### Point defects in crystals that contain iron: calculated change in volume per atom and distance to the site's neighbours

The table below contains 14 point defects in crystals that contain iron, together with their change in volume per atom and distance to the site's neighbours as calculated in Quantum ESPRESSO with PBE.

| crystal | crystal structure | defect | change in volume (%) | mean distance to neighbours (Å) |
|---|---|---|---|---|
| Zr2FeCo3 | R-3m | 12.5% Na | 0.218 | 2.92 |
| Zr2FeRuSe2 | R3m | 12.5% As | 0.024 | 2.80 |
| NbFeSb | half-Heusler | 25% Zr | 2.263 | 2.66 |
| SrFe4Sb12 | Im-3 | 25% Ru | 1.903 | 2.64 |
| FeRh | CsCl type | 25% Mn | 1.380 | 2.62 |
| Fe3Co | P4/mmm | 12.5% Pd | 1.687 | 2.55 |
| FeCo3Ni3Pt | P4mm | 16.7% Cu, −1.5% biaxial strain in the (001) plane | 0.156 | 2.52 |
| AlFe3 | Fm-3m | Mo-doped, cell of 32 atoms | 0.532 | 2.51 |
| Fe2As | P4/nmm | 25% Ge | 0.267 | 2.51 |
| HfFe2 | cubic Laves | 25% Mn | 0.209 | 2.48 |
| FeCo | CsCl type | Cr-doped, cell of 32 atoms | 0.233 | 2.48 |
| CaFe2As2 | I4/mmm | 25% Ru | 3.224 | 2.40 |
| FeAs2 | Pnnm | 6.25% P | -1.040 | 2.34 |
| BaFeF4 | Cmc2_1 | Cu-doped, cell of 24 atoms | 1.252 | 2.26 |

The largest change in volume per atom in the table belongs to CaFe2As2 with 25% Ru, at 3.224 %, and the smallest to FeAs2 with 6.25% P, at -1.040 %. No clear connection between the distance to the site's neighbours and the change in volume per atom can be seen among these crystals.